This entry collects Young's modulus, Debye temperature and maximum zone-centre phonon frequency without LO shift of 11 crystals of space group P2/m that contain molybdenum. We calculated everything with SevenNet-l3i5, using SevenNet.

\begin{tabular}{lrrr}
\hline
crystal & Young's modulus (GPa) & elastic Debye temperature (K) & max. phonon at Γ, no LO shift (cm⁻¹) \\
\hline
HfTiMo2 & 75 & 212.54 & 240.13 \\
TiNbMo2 & 82 & 247.12 & 249.74 \\
TaNbMo2 & 125 & 259.61 & 222.49 \\
WMo3 & 151 & 280.51 & 212.49 \\
TiMo3 & 109 & 280.85 & 219.28 \\
NbWMo2 & 153 & 285.40 & 218.97 \\
NbMo3 & 128 & 287.93 & 230.61 \\
NiMo & 128 & 308.61 & 266.61 \\
HfWMo2N4 & 306 & 471.13 & 604.40 \\
HfV2MoN4 & 270 & 520.99 & 608.67 \\
TiMo3N4 & 315 & 592.69 & 533.56 \\
\hline
\end{tabular}

TiMo3N4 comes out with the highest Debye temperature, 592.69 K. The lowest Debye temperature belongs to HfTiMo2, at 212.54 K. Debye temperature and Young's modulus tend to go up together here: where the Debye temperature is higher, the Young's modulus is mostly higher as well. Not every pair follows it. For NiMo the Debye temperature is 308.61 K and for NbWMo2 it is 285.40 K, but the Young's modulus of NiMo (128 GPa) is lower than that of NbWMo2 (153 GPa).